**Table of formation energy and density of states near the Fermi level for crystals of three elements**

We calculate the formation energy and density of states near the Fermi level of 11 crystals of three elements with LDA, using GPAW 26.7.0, and collect the results in the table below. Unlike the other columns, the mean atomic mass comes from the chemical formula, not from a calculation.

```
crystal    structure  formation energy (eV/atom)  mean atomic mass (u)  DOS within 0.2 eV of the Fermi level (states/eV per atom)
LiCu2Ge      Heusler                     -0.2112                  51.7                                                        0.2
Na2NiAs2        Cmcm                     -0.3680                  50.9                                                        0.2
Cu3AuAs2       P-4m2                      0.1006                  89.6                                                        0.3
HfTi2N3       I4/mmm                     -2.1193                  52.7                                                        0.3
Al4CuAg         I422                     -0.0836                  46.6                                                        0.3
CaPd2P2       I4/mmm                     -0.9425                  63.0                                                        0.4
TaW2N3         P-6m2                     -0.8580                  98.4                                                        0.4
YRu2Si2       I4/mmm                     -0.9197                  69.4                                                        0.5
TiMoC2         P-3m1                     -0.2284                  42.0                                                        0.5
Ti3NbSi4        Pmmm                     -0.5637                  43.6                                                        0.6
Mg3Zr3Tl2       Amm2                     -0.1129                  94.4                                                        0.8
```

If you sort by density of states near the Fermi level, the formation energies come out with no clear pattern. Averaged over the 3 crystals that contain copper, the formation energy comes to -0.0647 eV/atom. The other crystals give a mean of -0.7641 eV/atom. Cu3AuAs2 has the highest formation energy in the table, 0.1006 eV/atom, and HfTi2N3 has the lowest, -2.1193 eV/atom.